Tabulated shear modulus, volume per atom, bulk modulus and band gap of crystals that contain sodium

Listed below are 16 crystals that contain sodium together with their shear modulus, volume per atom, bulk modulus and band gap. These values were obtained from PBEsol calculations in the unnamed plane-wave code. The calculations say nothing about whether these crystals can be made, and some of them have so far existed only on paper.

| crystal | shear modulus (GPa) | volume per atom (Å³) | bulk modulus (GPa) | band gap (eV) |
|---|---|---|---|---|
| K3NaSe2O8 (P-3m1) | 17.6 | 15.9 | 30.5 | 3.820 |
| Na3Ag2Cl5 (Immm) | 12.9 | 21.1 | 35.8 | 1.810 |
| NaYSeS (Cm) | 28.8 | 23.5 | 44.3 | 1.903 |
| NaMgAs (P4/nmm) | 21.0 | 22.7 | 34.8 | 0.998 |
| NaLiAl2O4 (C222_1) | 43.0 | 11.6 | 84.9 | 4.056 |
| Na4Mg4SbP3 (Cm) | 15.7 | 26.2 | 25.8 | 0.147 |
| BaNaTa2O6 (P4/mmm) | 109.6 | 12.9 | 199.9 | 0.000 |
| NaAlS2 (I-42d) | 11.8 | 22.3 | 36.0 | 3.514 |
| BaNaTi2O6 (P4/mmm) | 99.1 | 12.0 | 168.9 | 0.000 |
| NaInS2 (I-42d) | 8.8 | 26.2 | 28.6 | 1.955 |
| Na2LiCuS2 (P-6m2) | 26.1 | 17.4 | 42.7 | 0.595 |
| NaBiO3 (C2/m) | 23.9 | 15.2 | 54.3 | 1.179 |
| Na3Y3Se2S4 (P-1) | 29.7 | 23.0 | 45.6 | 1.990 |
| NaSb (P2_1/c) | 8.3 | 29.1 | 21.9 | 0.375 |
| KNa2AgO2 (I4mm) | 7.6 | 18.2 | 40.0 | 1.794 |
| NaLaTi2O6 (P4/mmm) | 99.5 | 11.5 | 192.9 | 1.968 |

No clear relation between volume per atom and band gap is apparent in this table. For the 3 crystals in the table that contain selenium, the mean band gap amounts to 2.571 eV. The remaining crystals average 1.415 eV. For NaMgAs and NaAlS2, the volume per atom differs only slightly (22.7 Å³ against 22.3 Å³), whereas the band gap differs markedly (0.998 eV against 3.514 eV).